This exercise uses calculated data for 12 crystals of three elements. The table gives mean nearest-neighbour distance and longitudinal speed of sound, obtained with PET-OMat-S in UPET.

<table>
<tr><th>crystal</th><th>structure</th><th>mean nearest-neighbour distance (Å)</th><th>longitudinal speed of sound (km/s)</th></tr>
<tr><td>MgWN2</td><td>P6_3/mmc</td><td>2.1433</td><td>7.2</td></tr>
<tr><td>MnIrB4</td><td>Pmm2</td><td>1.8934</td><td>7.1</td></tr>
<tr><td>Ta2NbC3</td><td>Immm</td><td>2.2330</td><td>6.7</td></tr>
<tr><td>Ge3Sn3N8</td><td>C2</td><td>1.9035</td><td>5.9</td></tr>
<tr><td>Ti2Al5Pt</td><td>P2</td><td>2.7466</td><td>5.5</td></tr>
<tr><td>VCrAs2</td><td>P-3m1</td><td>2.5063</td><td>4.8</td></tr>
<tr><td>HfNiSn</td><td>half-Heusler</td><td>2.6427</td><td>4.8</td></tr>
<tr><td>ScPtSb</td><td>half-Heusler</td><td>2.7670</td><td>4.4</td></tr>
<tr><td>HfNiPb</td><td>half-Heusler</td><td>2.6856</td><td>4.1</td></tr>
<tr><td>LiGaTe2</td><td>I-42d</td><td>2.6905</td><td>3.2</td></tr>
<tr><td>CoAuTe4</td><td>P2_1/c</td><td>2.6108</td><td>3.2</td></tr>
<tr><td>CsBaBr3</td><td>Pnma</td><td>3.3254</td><td>2.4</td></tr>
</table>

Compare any two crystals in the table. In most cases, the one with the larger mean nearest-neighbour distance has the lower longitudinal speed of sound. Ti2Al5Pt and CoAuTe4 run against this tendency. Although Ti2Al5Pt has the larger mean nearest-neighbour distance (2.7466 Å, compared with 2.6108 Å for CoAuTe4), its longitudinal speed of sound of 5.5 km/s is higher than the 3.2 km/s of CoAuTe4. For CsBaBr3 the mean nearest-neighbour distance is 3.3254 Å, the largest value in the table. For MnIrB4 it is 1.8934 Å, the smallest value.